## Table of surface energy and mean nearest-neighbour distance for films with (11-20) faces

Each of the 12 films with (11-20) faces in the table was calculated with SevenNet-l3i5+D3(BJ) in SevenNet 0.13.0, and the rows give the resulting surface energy and mean nearest-neighbour distance.

| crystal | crystal structure | film | surface energy (J/m²) | mean nearest-neighbour distance (Å) |
|---|---|---|---|---|
| WN2(11-20) | P-6m2 | 7.2 Å | 2.92 | 1.5889 |
| GdY2N3(11-20) | P-3m1 | 6.9 Å | 2.15 | 2.2374 |
| Al2O3(11-20) | R-3 | 7.2 Å | 2.03 | 1.8095 |
| MgSiO3(11-20) | R3c | 9.7 Å | 1.63 | 1.7412 |
| MgGeN2(11-20) | P3m1 | 6.4 Å | 1.47 | 1.8644 |
| MgZnO2(11-20) | P3m1 | 8.2 Å | 1.43 | 1.9405 |
| Li2TaNbO6(11-20) | R-3 | 10.3 Å | 1.25 | 1.9056 |
| Sr2NF(11-20) | R-3m | 5.7 Å | 1.22 | 2.4736 |
| BaAgBi(11-20) | P6_3/mmc | 4.9 Å | 0.72 | 2.9785 |
| KSrCO3F(11-20) | P-6m2 | 5.2 Å | 0.55 | 1.8360 |
| CdS(11-20) | wurtzite | 6.3 Å | 0.52 | 2.4924 |
| BeCdHgTe3(11-20) | P3m1 | 8.9 Å | 0.26 | 2.5968 |

No crystal here exceeds BaAgBi(11-20) in mean nearest-neighbour distance, which reaches 2.9785 Å, and none falls below WN2(11-20), which comes to 1.5889 Å. Crystals with a higher surface energy tend to have a smaller mean nearest-neighbour distance. GdY2N3(11-20) and KSrCO3F(11-20) go against this tendency: GdY2N3(11-20) has the higher surface energy (2.15 J/m² against 0.55 J/m²), yet its mean nearest-neighbour distance is larger, 2.2374 Å against 1.8360 Å.